A survey of Debye temperature, elastic constant C12 and maximum zone-centre phonon frequency without LO shift in crystals that contain nickel

This table gathers the Debye temperature, elastic constant C12 and maximum zone-centre phonon frequency without LO shift of 13 crystals that contain nickel, all computed at the MACE-MPA-0 level with MACE 0.3.16.

| crystal | elastic Debye temperature (K) | C12 (GPa) | max. phonon at Γ, no LO shift (cm⁻¹) |
|---|---|---|---|
| V2Ni6Si3Ge (P3m1) | 327.48 | 194.71 | 342.2 |
| BaTiNi2Sb2 (R3m) | 273.22 | 46.48 | 236.6 |
| TiNi3Ru3Mo (P4mm) | 430.08 | 163.82 | 200.9 |
| Nb2Ni (I4/mcm) | 318.26 | 193.19 | 251.9 |
| HfNbNi6 (P-6m2) | 419.41 | 149.65 | 230.6 |
| GaNi5P (P4/mmm) | 440.12 | 138.92 | 379.2 |
| TiNiSi (P-62m) | 522.50 | 101.27 | 374.9 |
| NiCu5O8 (R-3m) | 393.44 | 125.90 | 536.9 |
| NiRu2 (I4/mmm) | 484.96 | 125.06 | 216.1 |
| Ni4Pd (R-3m) | 443.02 | 150.77 | 268.2 |
| Ni2SiGe (Pmm2) | 395.45 | 145.14 | 323.3 |
| Mn6NiIr (P-6m2) | 455.43 | 96.99 | 228.8 |
| NiReBi (half-Heusler) | 129.88 | 106.17 | 170.7 |

The maximum zone-centre phonon frequency without LO shift ranges from 170.7 cm⁻¹ for NiReBi to 536.9 cm⁻¹ for NiCu5O8. In this table, the maximum zone-centre phonon frequency without LO shift and the elastic constant C12 show no clear relation to each other.